Calculated minimum direct gap and electron affinity for films that contain aluminium

For 10 films that contain aluminium we calculated the minimum direct gap and electron affinity with MS2, using VASP 6.6.1, and the results are collected in the following table. The crystal structures had been relaxed with r2SCAN before these calculations.

| crystal | crystal structure | film | minimum direct gap (eV) | electron affinity (eV) |
|---|---|---|---|---|
| AlInAs2(11-20) | P3m1 | 4.1 Å | 2.2 | 3.620 |
| Al3Ga2Sb5(11-20) | R3m | 8.7 Å | 1.3 | 4.067 |
| AlN(10-10) | P6_3/mmc | 17.2 Å | 2.1 | 2.499 |
| KAlMo2O8(10-10) | P-3m1 | 9.7 Å | 0.8 | 5.935 |
| Al2O3(100) | C2/m | 17.4 Å | 5.1 | 2.116 |
| AlBPN(11-20) | P3m1 | 7.9 Å | 2.1 | 3.255 |
| AlIn2SbAs2(010) | Imm2 | 8.6 Å | 1.0 | 3.958 |
| Al4Sb2AsP(010) | Cm | 10.4 Å | 1.1 | 4.431 |
| Al4AsP3(010) | Cm | 9.8 Å | 1.4 | 4.548 |
| Al2InBP4(11-20) | P3m1 | 9.4 Å | 1.3 | 3.874 |

As a rule of thumb for this table, the electron affinity is smaller in crystals whose minimum direct gap is larger. Not every pair fits. Al4AsP3(010) has a minimum direct gap of 1.4 eV and AlIn2SbAs2(010) one of 1.0 eV, so the minimum direct gap of Al4AsP3(010) is larger, but the electron affinity of Al4AsP3(010) is larger: 4.548 eV, compared with 3.958 eV for AlIn2SbAs2(010). The minimum direct gap spans from 0.8 eV for KAlMo2O8(10-10) to 5.1 eV for Al2O3(100).